# The elastic constant C11 and Debye temperature of elemental crystals

Below are the elastic constant C11 and Debye temperature of 15 elemental crystals. All values come from calculations with AM05 in VASP.

```
crystal  structure  C11 (GPa)  elastic Debye temperature (K)
Ca             fcc       22.6                         220.69
Cu             fcc      202.8                         377.56
Au             fcc      191.8                         149.87
Fe             fcc      469.6                         693.47
Pt             fcc      363.9                         244.11
Co             hcp      416.3                         548.96
Ge         diamond      112.2                         346.61
Ti             fcc      138.7                         371.33
Pd             fcc      244.7                         289.24
Sn          I4/mmm       61.1                         151.29
Ti          P6/mmm      205.4                         478.54
Ru             hcp      644.7                         587.74
Rh             fcc      480.1                         523.01
C          diamond     1072.3                        2232.26
Ag             fcc      139.6                         237.97
```

The elastic constant C11 ranges from 22.6 GPa for Ca to 1072.3 GPa for C. Crystals with a higher elastic constant C11 tend to have a higher Debye temperature as well, though not without exception. An exception can be seen in Au and Ge. With an elastic constant C11 of 191.8 GPa against 112.2 GPa, Au has the higher elastic constant C11, and still its Debye temperature is lower: 149.87 K against 346.61 K for Ge.